We calculated the elastic constant C44, bulk modulus and elastic constant C11 of 11 crystals of space group Pm-3m with PBEsol, using the unnamed code, and list them in the following table.

| crystal | C44 (GPa) | bulk modulus (GPa) | C11 (GPa) |
|---|---|---|---|
| TaV3C4 | 193.1 | 325.9 | 721 |
| Ta3WC4 | 181.7 | 355.5 | 837 |
| Nb4C3N | 162.1 | 324.7 | 724 |
| Hf3CuN4 | 128.3 | 268.6 | 526 |
| Hf3CdN4 | 128.0 | 253.4 | 506 |
| Co4N | 90.8 | 253.6 | 463 |
| WO | 84.0 | 329.8 | 595 |
| V3CdN | 58.5 | 212.7 | 268 |
| Mg3InC | 42.7 | 65.3 | 121 |
| CaB6 | 39.1 | 152.7 | 441 |
| Ti3AlGe | 15.5 | 97.3 | 274 |

- Of all entries, Ta3WC4 has the highest bulk modulus, at 355.5 GPa, and Mg3InC the lowest bulk modulus, at 65.3 GPa.
- In most cases, the higher the bulk modulus, the higher the elastic constant C11.
- Compared with Nb4C3N, WO has a higher bulk modulus (329.8 GPa versus 324.7 GPa) and yet a lower elastic constant C11 (595 GPa versus 724 GPa).